**Notes on volume per atom and density in crystals that contain tin**

Calculated volume per atom and density for 13 crystals that contain tin (PBE, the unnamed code). Mean atomic mass comes straight from the formula, not from the calculations.

| crystal | structure | mean atomic mass (u) | volume per atom (Å³) | density (g/cm³) |
|---|---|---|---|---|
| GaSnH3 | P4/mmm | 38.3 | 12.0 | 5.31 |
| TiSn2O6 | C2 | 42.4 | 12.6 | 5.56 |
| GeSn3O4 | Cm | 61.6 | 18.2 | 5.63 |
| Sn3PbO4 | P4mm | 78.4 | 19.6 | 6.65 |
| Ge5Sn | P-3m1 | 80.3 | 21.6 | 6.17 |
| Sn3Bi2O3 | P-3m1 | 102.8 | 21.9 | 7.78 |
| SnS4 | P4/mmm | 49.4 | 22.7 | 3.62 |
| Sn5P2S2 | P6/mmm | 80.0 | 23.6 | 5.62 |
| Si3Sn4 | R32 | 79.9 | 23.7 | 5.60 |
| SiSn4 | I4/m | 100.6 | 26.2 | 6.37 |
| Sn2Se | P6/mmm | 105.5 | 26.9 | 6.50 |
| ScSnSe3 | cubic perovskite | 80.1 | 27.5 | 4.84 |
| Hf3SnTe8 | C2/m | 139.6 | 35.0 | 6.63 |

In crystals whose mean atomic mass is higher, the density is mostly higher. Ge5Sn goes against this: its mean atomic mass is higher than that of Sn3PbO4 (80.3 u against 78.4 u), yet its density of 6.17 g/cm³ is lower than the 6.65 g/cm³ of Sn3PbO4.

Although its atoms are heavier, Ge5Sn is less dense than Sn3PbO4 because its volume per atom is larger, 21.6 Å³ compared with 19.6 Å³. The same happens with ScSnSe3 against GeSn3O4. ScSnSe3 shows the higher mean atomic mass, 80.1 u to 61.6 u, while its density of 4.84 g/cm³ is lower than the 5.63 g/cm³ of GeSn3O4. Density is mean atomic mass over volume per atom. The atoms of ScSnSe3 are heavier than those of GeSn3O4, but they occupy 27.5 Å³ each against 18.2 Å³, and that is why ScSnSe3 comes out less dense. The highest density in the table is that of Sn3Bi2O3 (7.78 g/cm³), the lowest that of SnS4 (3.62 g/cm³).